This table covers 13 crystals that contain hafnium and gives Fermi velocity, mean nearest-neighbour distance and Drude plasma energy for each. The values come from PBE calculations run in VASP.

| crystal | mean Fermi velocity (×10⁵ m/s) | mean nearest-neighbour distance (Å) | Drude plasma energy (eV) |
|---|---|---|---|
| HfCoSi (half-Heusler) | 1.77 | 2.5041 | 3.01 |
| HfVGe2 (R-3m) | 2.56 | 2.5771 | 3.06 |
| HfRu2Ge (P4/mmm) | 2.77 | 2.6987 | 3.15 |
| Hf2AlCu (P3m1) | 3.27 | 2.7565 | 3.43 |
| HfWCN (P3m1) | 3.55 | 2.2220 | 3.59 |
| ZrHfGe2 (P4/mmm) | 4.06 | 2.7275 | 2.58 |
| HfH2 (I4/mmm) | 4.78 | 2.0476 | 3.95 |
| HfTiC2 (R-3m) | 5.79 | 2.2325 | 3.55 |
| ZrHfB2 (P4/mmm) | 6.45 | 2.4336 | 6.81 |
| HfNbCN (P4/mmm) | 7.69 | 2.2486 | 7.28 |
| HfC2 (P6/mmm) | 8.89 | 2.0613 | 8.09 |
| Hf2CN (P4/mmm) | 8.98 | 2.2946 | 6.40 |
| HfN (rock salt) | 10.60 | 2.2672 | 9.15 |

Where the Drude plasma energy is higher, the Fermi velocity is mostly higher too. HfRu2Ge breaks the tendency. With 3.15 eV, its Drude plasma energy is higher than the 2.58 eV of ZrHfGe2. Its Fermi velocity of 2.77 ×10⁵ m/s is lower than the 4.06 ×10⁵ m/s of ZrHfGe2. Here too the tendency fails. The Drude plasma energy of HfNbCN (7.28 eV) is higher than that of Hf2CN (6.40 eV), but the Fermi velocity of HfNbCN (7.69 ×10⁵ m/s) is lower than that of Hf2CN (8.98 ×10⁵ m/s).